**Calculated surface energy and work function of films with (100) faces**

The table lists the surface energy and work function of 9 films with (100) faces, calculated with PBEsol in SIESTA.

```json
[
  {"crystal": "NiPdSi2(100)", "crystal structure": "Pmn2_1", "film": "5.1 Å", "surface energy (J/m²)": 1.86, "work function (eV)": 4.46},
  {"crystal": "TiNiSi2(100)", "crystal structure": "Pmn2_1", "film": "5.7 Å", "surface energy (J/m²)": 1.79, "work function (eV)": 4.32},
  {"crystal": "LaAl3Cu(100)", "crystal structure": "I4mm", "film": "6.4 Å", "surface energy (J/m²)": 1.55, "work function (eV)": 3.53},
  {"crystal": "TaNbN2(100)", "crystal structure": "Imm2", "film": "4.3 Å", "surface energy (J/m²)": 3.95, "work function (eV)": 4.65},
  {"crystal": "ZrAl3(100)", "crystal structure": "I4/mmm", "film": "10.0 Å", "surface energy (J/m²)": 1.93, "work function (eV)": 4.03},
  {"crystal": "CaCo2P2(100)", "crystal structure": "I4/mmm", "film": "7.6 Å", "surface energy (J/m²)": 1.72, "work function (eV)": 3.97},
  {"crystal": "NiPtSi2(100)", "crystal structure": "Pmn2_1", "film": "7.0 Å", "surface energy (J/m²)": 2.04, "work function (eV)": 4.78},
  {"crystal": "ZrCuSi2(100)", "crystal structure": "P4/nmm", "film": "7.4 Å", "surface energy (J/m²)": 2.27, "work function (eV)": 4.19},
  {"crystal": "SrYCoO4(100)", "crystal structure": "I4mm", "film": "9.2 Å", "surface energy (J/m²)": 1.36, "work function (eV)": 3.26}
]
```

Where the work function was larger, the surface energy was usually higher too. An exception appeared between NiPdSi2(100) and ZrCuSi2(100). The work function was 4.46 eV for NiPdSi2(100) and 4.19 eV for ZrCuSi2(100), but the surface energy was 1.86 J/m² and 2.27 J/m², so the surface energy of NiPdSi2(100) was lower. The largest work function in the table belonged to NiPtSi2(100) (4.78 eV), the smallest to SrYCoO4(100) (3.26 eV). Averaged over the 3 crystals that contain nickel, the work function was 4.52 eV, against 3.94 eV for the rest.